## A table of sheets that contain germanium with their ionisation energy, minimum direct gap and electron affinity

Below are 9 sheets that contain germanium. Their ionisation energy, minimum direct gap and electron affinity come from LDA calculations carried out in CP2K.

```json
[
  {"crystal": "GeO", "form": "single layer", "ionisation energy (eV)": 5.6, "minimum direct gap (eV)": 2.130, "electron affinity (eV)": 3.490},
  {"crystal": "GeSn2Se6", "form": "single layer", "ionisation energy (eV)": 5.9, "minimum direct gap (eV)": 0.837, "electron affinity (eV)": 5.580},
  {"crystal": "Ge2Sb2S5", "form": "single layer", "ionisation energy (eV)": 5.4, "minimum direct gap (eV)": 0.624, "electron affinity (eV)": 4.883},
  {"crystal": "GeBi2Te4", "form": "2 layers", "ionisation energy (eV)": 4.9, "minimum direct gap (eV)": 0.557, "electron affinity (eV)": 4.357},
  {"crystal": "GeSn3Se8", "form": "single layer", "ionisation energy (eV)": 6.0, "minimum direct gap (eV)": 0.546, "electron affinity (eV)": 5.592},
  {"crystal": "GeBiSbTe4", "form": "2 layers", "ionisation energy (eV)": 4.8, "minimum direct gap (eV)": 0.456, "electron affinity (eV)": 4.340},
  {"crystal": "GeC", "form": "5 layers", "ionisation energy (eV)": 4.9, "minimum direct gap (eV)": 0.448, "electron affinity (eV)": 4.418},
  {"crystal": "GeSnSe2S2", "form": "single layer", "ionisation energy (eV)": 5.9, "minimum direct gap (eV)": 0.377, "electron affinity (eV)": 5.684},
  {"crystal": "GeSnSe4", "form": "single layer", "ionisation energy (eV)": 5.8, "minimum direct gap (eV)": 0.373, "electron affinity (eV)": 5.654}
]
```

- GeSnSe2S2 has the largest electron affinity in the table, 5.684 eV, and GeO the smallest, 3.490 eV.
- A higher ionisation energy tends to go with a larger electron affinity in this table.
- GeO and GeC go against this tendency: GeO has the higher ionisation energy (5.6 eV against 4.9 eV), yet its electron affinity, 3.490 eV, is smaller than that of GeC, 4.418 eV.
- Of the crystals listed, 4 contain selenium. Their mean electron affinity is 5.627 eV, compared with 4.298 eV for the others.